## Reading a table of minimum direct gaps for crystals that contain lead

We calculated the minimum direct gaps of 8 crystals that contain lead with GLLB-SC, running the calculations in GPAW 26.7.0. The table gathers the results. Before these calculations, the crystal structures had been relaxed with a different method, PBEsol. One column needs no calculation at all: the mean atomic mass comes straight from the formula.

```
crystal            mean atomic mass (u)  minimum direct gap (eV)
TlPbI2Br (Pmmm)                     149                    2.380
Hg2Pb2SeS3 (P3m1)                   124                    0.991
CdPbS2 (Pmmn)                        96                    2.108
PbCl2 (Pnma)                         93                    6.362
Ba2PbO4 (I4/mmm)                     78                    3.275
TiSnPb2O6 (P4mm)                     68                    3.834
SrZr2PbO6 (I-42m)                    57                    5.843
SrZrTiPbO6 (P4mm)                    53                    4.141
```

Start by finding the ends of the range. PbCl2 has the largest minimum direct gap in the table, 6.362 eV, and Hg2Pb2SeS3 has the smallest minimum direct gap, 0.991 eV. In this table, mean atomic mass and minimum direct gap tend to pull against each other, with a higher mean atomic mass in most cases pairing with a smaller minimum direct gap. Not every pair follows this rule. PbCl2 has a higher mean atomic mass than TiSnPb2O6 (93 u against 68 u), yet its minimum direct gap is larger: 6.362 eV against 3.834 eV.